I've put the volume per atom and formation energy of 8 crystals that contain strontium into the table below. The figures come from PBEsol calculations run in VASP. The mean atomic mass isn't a calculated result, of course: it follows directly from the formula.

```
crystal,volume per atom (Å³),formation energy (eV/atom),mean atomic mass (u)
Sr2HfNbO6 (P2_1/c),13.16,-3.21,54
BaSrTa2O6 (Amm2),13.28,-2.82,68
SrZr2PbO6 (Amm2),14.33,-2.99,57
SrZrAl8 (C2/m),19.89,-0.13,39
SrGe2 (CdI2 type),24.72,-0.54,78
Ba3Sr3Ge2S2 (P-4m2),36.86,-0.85,88
Sr3SbAs (Pm-3m),38.34,-0.86,92
SrCa3 (Cu3Au type),43.22,0.01,52
```

- There is a general tendency for the volume per atom to be larger where the formation energy is higher.
- SrZrAl8 has a higher formation energy than Sr3SbAs (-0.13 eV/atom against -0.86 eV/atom), but its volume per atom, 19.89 Å³, is smaller than that of Sr3SbAs, 38.34 Å³.
- Of all the crystals here, SrCa3 has the highest formation energy (0.01 eV/atom) and Sr2HfNbO6 the lowest (-3.21 eV/atom).
- If you take the 3 crystals that contain oxygen, their mean formation energy comes to -3.01 eV/atom, against -0.47 eV/atom for the remainder.